## Results for maximum shift of a host atom, outward shift of the neighbours and defect formation energy of point defects in crystals that contain magnesium

For 7 point defects in crystals that contain magnesium, the maximum shift of a host atom, outward shift of the neighbours and defect formation energy were calculated with SevenNet-l3i5 in SevenNet, and the results are collected in the following table.

\begin{tabular}{lrrrrr}
\hline
crystal & crystal structure & defect & max. shift of a host atom (Å) & mean outward shift of neighbours (Å) & defect formation energy (eV) \\
\hline
CaMgSi & Pnma & Si vacancy, cell of 23 atoms & 0.13 & 0.1 & 1.575 \\
MgZrHf2 & Pmm2 & Hf vacancy (site 3 of 4), cell of 23 atoms & 0.07 & 0.0 & 1.895 \\
ScAlMgO4 & R3m & Al-on-Sc antisite, cell of 28 atoms & 0.15 & -0.1 & 2.051 \\
MgZnCd4Se6 & Cm & Se vacancy (site 5 of 6), cell of 35 atoms & 0.74 & -0.3 & 2.499 \\
MgCdSn2O6 & Cm & O vacancy (site 2 of 6), cell of 29 atoms & 0.84 & -0.3 & 3.709 \\
MgZn4O5 & R3m & Zn vacancy (site 1 of 4), cell of 29 atoms & 0.29 & 0.3 & 5.224 \\
KMgF3 & cubic perovskite & K vacancy, cell of 34 atoms & 0.07 & 0.1 & 5.496 \\
\hline
\end{tabular}

The highest defect formation energy in the table is found for the K vacancy in KMgF3 (5.496 eV), and the lowest defect formation energy for the Si vacancy in CaMgSi (1.575 eV). Within this set of crystals, the maximum shift of a host atom shows no evident dependence on the defect formation energy.

The defects are neutral, and their energies refer to atoms exchanged with the pure elements.